Table of minimum optical phonon frequency, maximum zone-centre phonon frequency without LO shift and band gap for crystals that contain caesium

This table covers 16 crystals that contain caesium. Their minimum optical phonon frequency, maximum zone-centre phonon frequency without LO shift and band gap were obtained from calculations with PBEsol in Quantum ESPRESSO.

| crystal | min. optical phonon at Γ (cm⁻¹) | max. phonon at Γ, no LO shift (cm⁻¹) | band gap (eV) |
|---|---|---|---|
| CsAuTe (Pmma) | 36.9 | 204.4 | 0.99 |
| Cs2BrCl (R-3m) | 46.3 | 112.6 | 4.51 |
| CsKNiF6 (F-43m) | 66.8 | 632.4 | 1.74 |
| Cs2AlAgH6 (Fm-3m) | -27.2 | 1164.1 | 0.00 |
| Cs2BrF (Heusler) | -56.9 | 108.1 | 4.81 |
| Cs2AgSbF6 (Fm-3m) | 19.6 | 434.1 | 2.19 |
| CsZnP (P-6m2) | 68.9 | 316.7 | 0.81 |
| Cs4HgP2 (R-3m) | 32.0 | 317.8 | 0.80 |
| Cs2PdC2 (P-3m1) | 26.3 | 1842.7 | 1.64 |
| CsO (P-62m) | 40.4 | 848.5 | 1.93 |
| CsRbBr2 (P-3m1) | 46.1 | 89.9 | 4.24 |
| CsKBr2 (P-3m1) | 53.9 | 124.2 | 4.26 |
| CsRbH2 (R-3m) | 45.3 | 716.5 | 2.24 |
| CsHClF (Ima2) | 35.8 | 2446.6 | 5.17 |
| CsAg2PS4 (I-42m) | 28.2 | 512.6 | 1.13 |
| CsCl (P6_3/mmc) | 30.3 | 108.5 | 4.58 |

The minimum optical phonon frequency ranges from -56.9 cm⁻¹ for Cs2BrF to 68.9 cm⁻¹ for CsZnP. Knowing the maximum zone-centre phonon frequency without LO shift of one of these crystals gives little indication of its minimum optical phonon frequency. Calculations with PBEsol generally yield band gaps smaller than those found in experiment. In the table, negative phonon frequencies denote imaginary frequencies, which indicate that the structure is not stable in this form.